We used CP2K with PBE+D3(BJ) to calculate the effective hole mass and minimum direct gap of 13 crystals of three elements, and the table summarizes what came out. Before the calculations, the structures were relaxed with a different method, PBE. The mean atomic mass is not a result of the calculations but follows directly from the formula.

| crystal | hole mass (mₑ) | mean atomic mass (u) | minimum direct gap (eV) |
|---|---|---|---|
| LaLuO3 (P3m1) | 5.043 | 72.4 | 3.876 |
| CsK3Cl4 (R-3m) | 1.845 | 49.0 | 4.871 |
| Rb3GaP2 (C2/c) | 1.817 | 64.7 | 1.182 |
| Si2GeN4 (P2_1/m) | 1.102 | 26.4 | 3.863 |
| K6MgTe4 (P6_3mc) | 0.837 | 69.9 | 1.923 |
| GaAl3N4 (Pm) | 0.696 | 25.8 | 3.440 |
| AlGa5N6 (Cm) | 0.441 | 38.3 | 2.053 |
| Zn6SeS5 (P3m1) | 0.411 | 52.6 | 1.455 |
| Cd6SeS5 (P3m1) | 0.353 | 76.1 | 0.698 |
| Al2AsP (R3m) | 0.275 | 40.0 | 2.090 |
| Al3In4P7 (R3m) | 0.231 | 54.1 | 1.200 |
| Al2In3P5 (R3m) | 0.223 | 55.3 | 1.158 |
| AlIn4P5 (I-4) | 0.167 | 64.1 | 0.892 |

The effective hole mass tends to follow the minimum direct gap, being larger for most crystals whose minimum direct gap is larger. Al2AsP and Rb3GaP2 go against this tendency: with a minimum direct gap of 2.090 eV, Al2AsP exceeds Rb3GaP2 (1.182 eV) in this respect, yet its effective hole mass, 0.275 mₑ, is smaller than that of Rb3GaP2, 1.817 mₑ. A similar minimum direct gap, 3.876 eV for LaLuO3 and 3.863 eV for Si2GeN4, does not mean a similar effective hole mass here: the values are 5.043 mₑ and 1.102 mₑ.